None of the values below were measured. The minimum direct gap and ionisation energy of these 7 films that contain sulfur were calculated with PBE+D3(BJ) in SIESTA 5.4.2. Before these calculations, the crystal structures had been relaxed with PBEsol.

| crystal | crystal structure | film | minimum direct gap (eV) | ionisation energy (eV) |
|---|---|---|---|---|
| MgZn3S4(100) | Pmn2_1 | 3.8 Å | 3.7 | 6.22 |
| MgZnSeS(11-20) | R3m | 4.0 Å | 3.1 | 6.12 |
| ZnGa2S4(101) | I-42m | 18.6 Å | 2.0 | 6.07 |
| Be2CdHgS4(11-20) | P3m1 | 5.6 Å | 2.3 | 5.80 |
| Mg3TeSeS(100) | Imm2 | 10.7 Å | 2.3 | 5.44 |
| La2S2O(010) | Pnma | 6.1 Å | 2.0 | 4.67 |
| BaSeS3(001) | P2_1/m | 20.4 Å | 0.9 | 4.64 |

As a rule, minimum direct gap and ionisation energy rise together in this table. Not every pair fits. With a minimum direct gap of 2.3 eV, Mg3TeSeS(100) is ahead of ZnGa2S4(101) at 2.0 eV, but its ionisation energy of 5.44 eV is lower than the 6.07 eV of ZnGa2S4(101). Looking at minimum direct gap alone, MgZn3S4(100) leads with 3.7 eV, and BaSeS3(001) trails with 0.9 eV.